Results for crystals that contain magnesium: heat capacity at 300 K, band gap, linear thermal expansion coefficient at 300 K and Grüneisen parameter

Using VASP 6.6.1 at the PBEsol level, we obtain the heat capacity at 300 K, band gap, linear thermal expansion coefficient at 300 K and Grüneisen parameter of 7 crystals that contain magnesium, listed in the table.

```
crystal   structure  isobaric heat capacity at 300 K (J/(K·mol of atoms))  band gap (eV)  linear thermal expansion at 300 K (×10⁻⁶/K)  Grüneisen parameter at 300 K
Mg3CdTe4         Cm                                                  23.7           1.76                                            3                         0.261
Mg2H3F         Imma                                                  14.0           4.10                                            7                         0.573
Mg4H5F3        Imm2                                                  15.0           4.18                                            8                         0.657
MgZn3S4       P-43m                                                  22.4           2.30                                            6                         0.693
MgTiS3          R-3                                                  22.8           0.76                                           12                         1.372
K2MgZnF6      Fm-3m                                                  22.6           5.52                                           17                         1.430
Mg4Ag3Au      Im-3m                                                  24.7           0.00                                           20                         2.105
```

Crystals with a higher heat capacity at 300 K mostly have a smaller band gap. A comparison of K2MgZnF6 and Mg2H3F runs against this tendency. K2MgZnF6 has the higher heat capacity at 300 K of the two (22.6 J/(K·mol of atoms) against 14.0 J/(K·mol of atoms)), while its band gap (5.52 eV) is larger than that of Mg2H3F (4.10 eV). For the 3 crystals that contain fluorine, the mean band gap is 4.60 eV, compared with 1.21 eV for the rest. The largest value of the band gap belongs to K2MgZnF6 (5.52 eV) and the smallest to Mg4Ag3Au (0.00 eV). Close values of the heat capacity at 300 K (22.4 J/(K·mol of atoms) for MgZn3S4, 22.6 J/(K·mol of atoms) for K2MgZnF6) do not bring close values of the band gap, which are 2.30 eV and 5.52 eV.